## A table of Young's modulus and Debye temperature for crystals that contain phosphorus

Using PET-OMAD-S in UPET, we calculated the Young's modulus and Debye temperature of 7 crystals that contain phosphorus, and the results are listed below.

| crystal | Young's modulus (GPa) | elastic Debye temperature (K) |
|---|---|---|
| Mg3Sb2As2P2 (P-42m) | 16 | 140 |
| AgHgPS3 (Cc) | 41 | 199 |
| InP (NiAs type) | 62 | 241 |
| AlIn2SbP2 (I-4m2) | 58 | 244 |
| In6AsP5 (Cm) | 79 | 281 |
| Sn2AsP (P4/mmm) | 94 | 281 |
| CaPd2P2 (Fmmm) | 136 | 374 |

The table spans Debye temperature values from 140 K for Mg3Sb2As2P2 up to 374 K for CaPd2P2. In most cases, the crystals with a higher Young's modulus also show a higher Debye temperature. Exceptions exist. For InP, the Young's modulus is 62 GPa and the Debye temperature 241 K, for AlIn2SbP2 they are 58 GPa and 244 K, so the Young's modulus of InP is higher while its Debye temperature is lower.